For 14 crystals that contain tin, mean nearest-neighbour distance and density were calculated with LDA using GPAW. The results are given below.

| crystal | structure | mean nearest-neighbour distance (Å) | density (g/cm³) |
|---|---|---|---|
| CdCu2SnSe4 | I-42m | 2.42 | 6.0 |
| GeSn4C3 | P3m1 | 2.22 | 6.7 |
| WSnO5 | I4mm | 1.83 | 5.1 |
| LaSn3 | Cu3Au type | 3.31 | 8.0 |
| ZnSnO3 | R3c | 1.97 | 7.1 |
| Ge5SnC6 | P31m | 1.98 | 6.2 |
| Li2AgAuSn2 | P-6m2 | 2.77 | 8.4 |
| ScAuSn | half-Heusler | 2.75 | 9.3 |
| Si3Sn | P-3m1 | 2.40 | 3.7 |
| Si2Ge3Sn2C | Cmm2 | 2.22 | 5.2 |
| SnS2 | I-42d | 2.40 | 4.1 |
| PtSn2 | fluorite | 2.77 | 11.0 |
| SnPbTe2 | P4/nmm | 3.12 | 7.7 |
| PtSnSe2S2 | P3m1 | 2.52 | 7.3 |

Mean nearest-neighbour distance ranges from 1.83 Å for WSnO5 to 3.31 Å for LaSn3. The data show a tendency for a higher density to go with a larger mean nearest-neighbour distance.

The tendency does not hold for ZnSnO3 compared with Si3Sn. Although the density of ZnSnO3 is higher (7.1 g/cm³ against 3.7 g/cm³), its mean nearest-neighbour distance, 1.97 Å, is smaller than the 2.40 Å of Si3Sn. Another exception occurs for Ge5SnC6 relative to SnS2. Density: 6.2 g/cm³ for Ge5SnC6, 4.1 g/cm³ for SnS2, so the density of Ge5SnC6 is higher. Mean nearest-neighbour distance: 1.98 Å for Ge5SnC6, 2.40 Å for SnS2, so the mean nearest-neighbour distance of Ge5SnC6 is smaller.